Calculated volume per atom, lattice parameter c and shear modulus for crystals of space group C2/m that contain thallium

The table below gives the volume per atom, lattice parameter c and shear modulus of 9 crystals of space group C2/m that contain thallium, calculated with PET-OMAD-S in UPET.

```
crystal     volume per atom (Å³)    c (Å)  shear modulus (GPa)
Al5Tl2                      20.7  10.6613                   13
NaTlSb2S4                   23.9   7.0780                   19
Tl2BiSbS4                   25.4   6.9532                   22
NaTlSb2Se4                  26.5   7.1803                   20
Tl2PbSe3                    27.0   8.4841                   10
YTlTeS                      28.5   7.1044                   23
TlBiTeSe                    30.9   7.4938                   17
NaTlSb2Te4                  31.7   7.6044                   17
Tl2SnPbTe4                  31.9   7.8229                   10
```

Descending one group of the periodic table, as in the series NaTlSb2S4 19 GPa, NaTlSb2Se4 20 GPa, NaTlSb2Te4 17 GPa, the shear modulus changes direction along the way. As a rule, though not without exceptions, the crystals with a higher shear modulus are those with a smaller lattice parameter c. Al5Tl2 and Tl2SnPbTe4 illustrate an exception: the shear modulus of Al5Tl2 (13 GPa) is higher than that of Tl2SnPbTe4 (10 GPa), but the lattice parameter c of Al5Tl2 (10.6613 Å) is larger than that of Tl2SnPbTe4 (7.8229 Å). A mean shear modulus of 21 GPa is found for the 3 crystals that contain sulfur, and one of 14 GPa for those that do not.